### Maximum zone-centre phonon frequency without LO shift and shear modulus of crystals of three elements

We calculated maximum zone-centre phonon frequency without LO shift and shear modulus for 17 crystals of three elements. All values come from PET-OMat-S calculations carried out in UPET.

| crystal | structure | max. phonon at Γ, no LO shift (cm⁻¹) | shear modulus (GPa) |
|---|---|---|---|
| ZrSi5N8 | I-4 | 938.7 | 78.4 |
| PbAs2O6 | P-31m | 696.5 | 55.3 |
| Ta2WC3 | I4/mmm | 657.9 | 179.6 |
| TaMo5N6 | P-6m2 | 578.6 | 148.4 |
| CoReP | Pnma | 469.2 | 142.5 |
| PdRuSi2 | Pmn2_1 | 421.2 | 95.0 |
| AlCo4W | F-43m | 418.7 | 96.6 |
| Si5Ge6Sn | Pmm2 | 393.1 | 47.0 |
| TiAl2Cu | Imm2 | 374.2 | 49.9 |
| Al4Pt3Ir | R3 | 352.2 | 74.5 |
| Al4InSb5 | R3m | 314.2 | 25.0 |
| MnCoNi2 | Pmmm | 267.7 | 70.7 |
| PdIr4Si | P-6m2 | 263.9 | 34.2 |
| CaZrPt4 | F-43m | 240.4 | 69.0 |
| CdPb3S4 | R-3m | 235.8 | 19.8 |
| BaSnS2 | R-3m | 217.7 | 23.9 |
| Pb7TeSe6 | C2/m | 134.8 | 22.0 |

In shear modulus, the table spans from CdPb3S4, at 19.8 GPa, up to Ta2WC3, at 179.6 GPa. Crystals with a higher shear modulus tend to have a higher maximum zone-centre phonon frequency without LO shift as well, though not in every case. A departure from this pattern is seen for AlCo4W and PbAs2O6. Their shear moduli are 96.6 GPa and 55.3 GPa, so AlCo4W has the higher shear modulus, but the maximum zone-centre phonon frequencies without LO shift are 418.7 cm⁻¹ and 696.5 cm⁻¹, so the maximum zone-centre phonon frequency without LO shift of AlCo4W is lower. Of the crystals in the table, 3 contain lead. Their mean shear modulus is 32.4 GPa, against 81.0 GPa for the others.